The 14 films with (110) faces in the table were treated with PBE in CP2K, and their surface energy and work function are given as calculated.

```
crystal,crystal structure,film,surface energy (J/m²),work function (eV)
Sb4Te3Se3(110),C2/m,10.5 Å,0.27,5.137
Sn(110),I4_1/amd,4.2 Å,0.40,4.455
HfTi3N4(110),P4/mmm,8.7 Å,1.35,2.543
AuPt(110),P4/mmm,8.0 Å,1.37,5.586
Ti3Pd5(110),P4/mmm,7.0 Å,1.49,4.292
GaIr(110),CsCl type,4.3 Å,1.54,4.997
TiTaC2(110),P4/mmm,6.6 Å,1.58,3.714
AlNi(110),CsCl type,10.2 Å,1.60,4.896
Nb(110),bcc,9.4 Å,2.04,4.573
Ta2AlCu(110),Pmmm,7.0 Å,2.11,4.620
HfTiSi4(110),F222,8.5 Å,2.14,4.131
HfRu(110),CsCl type,9.2 Å,2.33,4.483
TiNiWMo(110),F-43m,6.6 Å,2.36,4.536
TaNbMo2(110),Heusler,6.8 Å,2.74,4.598
```

At the top of the surface energy scale stands TaNbMo2(110) with 2.74 J/m², at the bottom Sb4Te3Se3(110) with 0.27 J/m². The surface energy and the work function show no clear relation in this table. Although the surface energy is almost equal for the two crystals (1.35 J/m² for HfTi3N4(110), 1.37 J/m² for AuPt(110)), they differ clearly in work function (2.543 eV against 5.586 eV).